With SevenNet-0 in SevenNet, the Young's modulus, transverse speed of sound and Poisson's ratio were calculated for 9 crystals that contain germanium, and the table collects the results.

```
crystal              Young's modulus (GPa)  transverse speed of sound (km/s)  Poisson's ratio
SiGeO4 (P2_1)                        51.50                               3.1            -0.10
Mg2SiGeN4 (P2_1)                    212.28                               4.7             0.28
HfGeO4 (P-42_1m)                    257.07                               3.6             0.28
Mg2GeSnO6 (R3)                      185.19                               3.7             0.29
Mg2Zn2SiGeO8 (Imm2)                 208.72                               4.1             0.30
CoPtSiGe (Pm)                       112.05                               2.0             0.38
Hf3Ge3N8 (P-6)                       95.59                               2.2             0.39
Ge9Sn (R3m)                          28.05                               1.4             0.39
Ni2PdIrGe4 (Pm)                      73.55                               1.6             0.41
```

The Young's modulus ranges from 28.05 GPa for Ge9Sn to 257.07 GPa for HfGeO4. A higher transverse speed of sound mostly goes with a higher Young's modulus.

An exception is SiGeO4: its transverse speed of sound is higher than that of CoPtSiGe (3.1 km/s against 2.0 km/s), yet its Young's modulus is lower (51.50 GPa against 112.05 GPa). The 3 crystals that contain magnesium have a mean Young's modulus of 202.06 GPa, the others one of 102.97 GPa.